# On the minimum optical phonon frequency, band gap and maximum zone-centre phonon frequency without LO shift of crystals that contain chlorine

Calculations with rVV10 in VASP 6.6.1 yield the minimum optical phonon frequency, band gap and maximum zone-centre phonon frequency without LO shift of 7 crystals that contain chlorine, which the table collects. Only the mean atomic mass comes from the formula. It is not an outcome of the calculations.

```
crystal          min. optical phonon at Γ (cm⁻¹)  band gap (eV)  max. phonon at Γ, no LO shift (cm⁻¹)  mean atomic mass (u)
CdCl2 (R-3m)                              129.69           3.02                                224.89                    61
CdNiCl4 (C2/m)                             74.36           1.26                                243.49                    52
Cu2SnCl6 (R-3)                             51.86           0.25                                269.13                    51
ZrCu2Cl6 (R-3)                             51.34           1.52                                307.24                    48
Ga2CCl2 (P-3m1)                            54.26           0.00                                462.49                    44
Ti2CCl2 (P-3m1)                           141.02           0.00                                586.36                    36
C8NCl4 (P-1)                               36.02           1.09                               2215.36                    19
```

No crystal here exceeds C8NCl4 in maximum zone-centre phonon frequency without LO shift, and none falls below CdCl2. Without a single exception, the sequence in maximum zone-centre phonon frequency without LO shift runs opposite to the sequence in mean atomic mass. Taking the 3 crystals that contain carbon as a group, their mean maximum zone-centre phonon frequency without LO shift is 1088.07 cm⁻¹, against 261.19 cm⁻¹ for all others.